The table below lists the mean nearest-neighbour distance, maximum zone-centre phonon frequency without LO shift and Young's modulus of 10 crystals of four elements, all calculated with PET-OMAD-S in UPET 0.3.1.

```
crystal,structure,mean nearest-neighbour distance (Å),"max. phonon at Γ, no LO shift (cm⁻¹)",Young's modulus (GPa)
Cs2InAuBr6,P4/mmm,2.900,196,33
Cs2CdSnCl6,P4/mmm,2.842,240,33
VZn2InAs4,I-4,2.416,327,45
Al6Sb2As3P,Cm,2.466,403,86
CaMg2SbN,P4/mmm,2.407,422,137
ZnGa2SnN4,Pm,1.962,677,204
Zn3In2Si3N8,Pm,1.845,902,210
YSc3AlN5,Cm,2.163,658,319
TaW2Si3Ge3,Cm,2.631,375,334
Ta2NbMoC4,Cm,2.182,713,401
```

If you plot the maximum zone-centre phonon frequency without LO shift against the mean nearest-neighbour distance, most points follow a falling trend, so a larger mean nearest-neighbour distance usually means a lower maximum zone-centre phonon frequency without LO shift. Not every pair follows the trend. Compare Al6Sb2As3P and VZn2InAs4: the mean nearest-neighbour distance is 2.466 Å for Al6Sb2As3P and 2.416 Å for VZn2InAs4, while the maximum zone-centre phonon frequency without LO shift is 403 cm⁻¹ and 327 cm⁻¹, so here the maximum zone-centre phonon frequency without LO shift is higher for the crystal whose mean nearest-neighbour distance is larger.

Whether all of these crystals can be made is not something these calculations reveal, and some exist only on paper.